## Maximum atomic spin moment and gap between filled and empty levels of point defects in crystals that contain iodine from calculation

The table below collects the calculated maximum atomic spin moment and gap between filled and empty levels of 6 point defects in crystals that contain iodine, obtained with LAK in VASP. Before these calculations, the structures were relaxed with another method, PBEsol.

| crystal | crystal structure | defect | max. spin moment of an atom (μB) | gap between filled and empty levels (eV) |
|---|---|---|---|---|
| Ca3PI3 | I4_132 | Se-doped, cell of 28 atoms | 0.162 | 0.000 |
| Sb2S2IBr | – | 25% Se, sheet | 0.210 | 0.033 |
| CuI | wurtzite | Zn-doped, cell of 36 atoms | 0.316 | 0.473 |
| Cs2Mg2I3Br3 | P-6m2 | Mg vacancy, cell of 29 atoms | 0.335 | 0.174 |
| Rb2PtI6 | Fm-3m | I vacancy, cell of 35 atoms | 0.383 | 0.124 |
| LiIO3 | P6_3 | 16.7% N | 0.608 | 1.202 |

Crystals with a larger gap between filled and empty levels mostly have a larger maximum atomic spin moment as well. For Zn-doped CuI, the gap between filled and empty levels of 0.473 eV exceeds the 0.124 eV of the I vacancy in Rb2PtI6, yet its maximum atomic spin moment is smaller, 0.316 μB against 0.383 μB, contrary to the trend. At the top of the range in maximum atomic spin moment stands LiIO3 with 16.7% N with 0.608 μB, while Se-doped Ca3PI3, with 0.162 μB, sits at the bottom.